### Table of Debye temperature and estimated Vickers hardness for crystals that contain silicon

For 8 crystals that contain silicon, the table gives the Debye temperature and estimated Vickers hardness as we calculate them with PBE, using CP2K 2026.2.

```
crystal   structure  elastic Debye temperature (K)  estimated Vickers hardness (GPa)
Si2Ge3Sn       Imm2                            363                               6.9
Si4Ge5Sn         Cm                            394                               7.5
SiGe3         P-4m2                            390                               7.6
SiGe          I-4m2                            447                               8.3
SiGe          P-3m1                            449                               8.4
Si4Ge3C       P-43m                            518                              10.0
SiSn3C4       P-43m                            552                              15.5
Si4GeC3       P-43m                            794                              17.2
```

Si4GeC3 has the highest Debye temperature in the table, 794 K, and Si2Ge3Sn has the lowest Debye temperature, 363 K. In most cases, a higher estimated Vickers hardness goes with a higher Debye temperature. SiGe3 and Si4Ge5Sn go against this tendency: SiGe3 has the higher estimated Vickers hardness (7.6 GPa against 7.5 GPa), yet its Debye temperature is lower, 390 K against 394 K. For the remaining crystals the mean Debye temperature is 409 K, while for the 3 that contain carbon it is 621 K.